Calculated mean nearest-neighbour distance and surface energy of films with (001) faces

The mean nearest-neighbour distance and surface energy of 12 films with (001) faces were calculated with MACE-MPA-0 in MACE 0.3.16, and the results are collected in the following table.

\begin{tabular}{lrrrr}
\hline
crystal & crystal structure & film & mean nearest-neighbour distance (Å) & surface energy (J/m²) \\
\hline
ZrO2(001) & P4\_2/mnm & 6.5 Å & 1.9841 & 1.2 \\
TiO2(001) & C2/m & 12.7 Å & 1.8691 & 0.3 \\
Fe(001) & fcc & 3.5 Å & 2.4421 & 2.1 \\
Ti3Sn(001) & Cmcm & 9.5 Å & 2.8352 & 1.5 \\
TiN(001) & rock salt & 4.2 Å & 2.1272 & 1.4 \\
AlN(001) & rock salt & 18.2 Å & 2.0099 & 1.3 \\
MnB(001) & Pnma & 6.1 Å & 1.9152 & 3.0 \\
Ba2SnO4(001) & I4/mmm & 20.2 Å & 2.2789 & 0.5 \\
Co(001) & fcc & 8.8 Å & 2.4315 & 2.6 \\
Fe3Ni2(001) & C2/m & 5.5 Å & 2.4091 & 2.1 \\
PbTe(001) & rock salt & 13.1 Å & 3.0941 & 0.1 \\
VO2(001) & C2/m & 12.3 Å & 1.8150 & 0.5 \\
\hline
\end{tabular}

No clear connection between the surface energy and the mean nearest-neighbour distance can be read from these values. The mean nearest-neighbour distance is largest for PbTe(001), at 3.0941 Å, and smallest for VO2(001), at 1.8150 Å.